# Calculated ionisation energy and band gap of films with (11-20) faces that contain phosphorus

The values below are calculated with PBEsol in Quantum ESPRESSO and cover the ionisation energy and band gap of 9 films with (11-20) faces that contain phosphorus. A relaxation with PBE provides the crystal structures used here.

| crystal | crystal structure | film | ionisation energy (eV) | band gap (eV) |
|---|---|---|---|---|
| GaInAsP(11-20) | P3m1 | 4.1 Å | 5.6 | 1.850 |
| Al2PN(11-20) | P3m1 | 5.2 Å | 5.4 | 1.359 |
| GaAlP2(11-20) | R3m | 7.8 Å | 5.6 | 1.278 |
| B2PN(11-20) | R3m | 5.8 Å | 5.4 | 1.123 |
| InP(11-20) | wurtzite | 14.7 Å | 5.2 | 0.962 |
| Al2AsP(11-20) | R3m | 17.9 Å | 5.4 | 0.937 |
| Li2ZnCdP2(11-20) | R3m | 6.3 Å | 4.4 | 0.857 |
| B2SbP(11-20) | P3m1 | 8.7 Å | 4.9 | 0.347 |
| Al5B5As8P2(11-20) | – | 9 Å, P at the surface | 5.0 | 0.346 |

Of all crystals listed, GaInAsP(11-20) shows the largest band gap, at 1.850 eV, while Al5B5As8P2(11-20) shows the smallest, at 0.346 eV. The band gap mostly increases along with the ionisation energy: a higher ionisation energy usually comes with a larger band gap. Al5B5As8P2(11-20) departs from this trend: its ionisation energy is higher than that of Li2ZnCdP2(11-20) (5.0 eV against 4.4 eV), yet its band gap is smaller (0.346 eV against 0.857 eV). The 3 crystals that contain boron have a mean band gap of 0.605 eV, and the others one of 1.207 eV.